## Oxygen interstitials: density of states near the Fermi level and defect formation energy

This table holds calculated density of states near the Fermi level and defect formation energy for 7 oxygen interstitials. The method was PBEsol, and the program VASP 6.6.1.

```
crystal   crystal structure                                                                   defect  DOS within 0.4 eV of the Fermi level (states/eV per atom)  defect formation energy (eV)
RuO2                 rutile                                         O interstitial, cell of 25 atoms                                                        0.6                          4.61
TiN                    Immm  O interstitial, +1% biaxial strain in the (110) plane, cell of 33 atoms                                                        0.4                          2.13
TiNbC2               P4/mmm                                         O interstitial, cell of 33 atoms                                                        0.3                          1.63
TaB               rock salt                                         O interstitial, cell of 33 atoms                                                        0.2                          1.30
HfNb3N4               P-6m2                                         O interstitial, cell of 33 atoms                                                        0.3                          1.26
Zr5HfN6                P2/m                                         O interstitial, cell of 25 atoms                                                        0.3                         -0.21
Hf3Al4C6               R-3m                                         O interstitial, cell of 53 atoms                                                        0.1                         -0.75
```

The data show that a higher density of states near the Fermi level is usually found alongside a higher defect formation energy. Against the tendency, the O interstitial in TaB shows a higher defect formation energy than the O interstitial in Zr5HfN6 (1.30 eV against -0.21 eV) together with a lower density of states near the Fermi level (0.2 states/eV per atom against 0.3 states/eV per atom). Among these crystals the density of states near the Fermi level is highest for the O interstitial in RuO2 (0.6 states/eV per atom) and lowest for the O interstitial in Hf3Al4C6 (0.1 states/eV per atom). Of the crystals listed, 3 contain hafnium. Their mean density of states near the Fermi level is 0.2 states/eV per atom, while that of the others is 0.4 states/eV per atom. The defects are neutral, and their energies refer to atoms exchanged with the pure elements.